For 6 sheets that contain tellurium, electron affinity, effective electron mass and ionisation energy were calculated with LDA in CP2K and are tabulated below. Prior to these runs, each structure was relaxed with r2SCAN+D3(BJ).

\begin{tabular}{lrrrr}
\hline
crystal & form & electron affinity (eV) & electron mass (mₑ) & ionisation energy (eV) \\
\hline
GeBiTe3 & single layer & 4.5 & 0.11 & 5.482 \\
Mo2TeS3 & 2 layers & 4.1 & 0.64 & 5.206 \\
GaTe & 2 layers & 3.8 & 0.24 & 5.114 \\
Bi3SbTe6 & single layer & 4.6 & 0.09 & 5.430 \\
BiSb5Te9 & 2 layers & 4.6 & 0.08 & 5.110 \\
Bi2Te3 & 2 layers & 4.7 & 0.08 & 5.346 \\
\hline
\end{tabular}

The ionisation energy and the electron affinity show no clear relation in this table.